Computed density of states near the Fermi level, outward shift of the neighbours and defect formation energy for a set of point defects in crystals that contain molybdenum

With the unnamed code, the density of states near the Fermi level, outward shift of the neighbours and defect formation energy were computed at the LDA level for 8 point defects in crystals that contain molybdenum, which are collected in the following table.

| crystal | crystal structure | defect | DOS within 0.4 eV of the Fermi level (states/eV per atom) | mean outward shift of neighbours (Å) | defect formation energy (eV) |
|---|---|---|---|---|---|
| ReMoS4 | – | S vacancy (next to 2 Mo and 1 Re), sheet, cell of 35 atoms | 0.33 | 0.097 | 1.5 |
| Zr2NbMoN4 | Pmm2 | Zr vacancy (site 2 of 2), cell of 31 atoms | 0.37 | 0.047 | 4.2 |
| VMoN2 | P6_3/mmc | Mo vacancy, cell of 31 atoms | 0.49 | 0.040 | 2.9 |
| WMoSi4 | Cmmm | Si-on-Mo antisite, cell of 48 atoms | 0.25 | 0.033 | 5.6 |
| MoN | P6_3/mmc | N vacancy, cell of 31 atoms | 0.41 | -0.002 | 0.5 |
| W3Mo5N8 | Pm | W-on-Mo antisite (site 2 of 5), cell of 32 atoms | 0.39 | -0.009 | 0.5 |
| Nb2PtIrMo4 | Pm | Mo-on-Nb antisite (site 2 of 2), cell of 32 atoms | 1.02 | -0.015 | 0.4 |
| Ru3Mo | P6_3/mmc | Mo vacancy, cell of 23 atoms | 1.00 | -0.030 | 3.7 |

The density of states near the Fermi level ranges from 0.25 states/eV per atom for the Si-on-Mo antisite in WMoSi4 to 1.02 states/eV per atom for the Mo-on-Nb antisite in Nb2PtIrMo4. The outward shift of the neighbours and the density of states near the Fermi level largely run in opposite directions: the higher the density of states near the Fermi level, the smaller the outward shift of the neighbours in most cases. An exception to this tendency is the Zr vacancy in Zr2NbMoN4: its density of states near the Fermi level is higher than that of the Si-on-Mo antisite in WMoSi4 (0.37 states/eV per atom against 0.25 states/eV per atom), yet its outward shift of the neighbours is larger (0.047 Å against 0.033 Å). Defects are modelled as neutral. The atoms added or removed are exchanged with the pure elements in the energies given.